Data for crystals that contain tin: calculated density and mean nearest-neighbour distance

We calculated the density and mean nearest-neighbour distance of 17 crystals that contain tin with rev-vdW-DF2. The calculations were run in Quantum ESPRESSO, and the results are collected in the table below. Unlike the other columns, the mean atomic mass was not calculated but simply taken from the formula.

```
crystal       structure  density (g/cm³)  mean atomic mass (u)  mean nearest-neighbour distance (Å)
SnTe             Cmc2_1            6.365                123.16                                 2.95
Hf2PtSn2Se10       P3m1            7.040                105.28                                 2.67
Pd4SnTe5Se5        P3m1            7.494                105.15                                 2.70
SnPb3O4            I4mm            8.398                100.54                                 2.27
Ge2Sn3Pb3C4        P3m1            7.455                 97.59                                 2.32
PbSnS2           Pmc2_1            6.420                 97.51                                 2.67
SnSe2         CdI2 type            5.812                 92.22                                 2.75
Sn4Te2Se3S2O         Pm            5.692                 87.26                                 2.59
TaPtSnS6           P3m1            6.186                 76.34                                 2.49
GeSnSeS          Pmn2_1            5.233                 75.59                                 2.61
SnS                Imm2            5.066                 75.38                                 2.89
Hf2SnS6            C2/m            5.433                 74.23                                 2.53
PtSn2S6            C2/m            5.356                 69.43                                 2.48
SnO              P4/nmm            6.229                 67.35                                 2.25
GeSnS2           P4/nmm            4.481                 63.86                                 2.66
GeSnO2           Pmc2_1            5.297                 55.83                                 1.99
GeSnC2            P-6m2            5.111                 53.84                                 1.99
```

As a rule, crystals with a higher density also have a higher mean atomic mass, though the tendency is not strict. SnO and GeSnSeS show an exception. The density is higher for SnO (6.229 g/cm³, against 5.233 g/cm³ for GeSnSeS), yet the mean atomic mass of SnO is lower: 67.35 u against 75.59 u. The lower density of GeSnSeS compared with SnO, despite its heavier atoms, comes from the space each atom occupies: 23.986 Å³ for GeSnSeS, against 17.954 Å³ for SnO. The highest density in the table belongs to SnPb3O4 (8.398 g/cm³). The lowest density belongs to GeSnS2 (4.481 g/cm³). The 3 crystals that contain lead have a mean density of 7.424 g/cm³. For the others the mean is 5.771 g/cm³.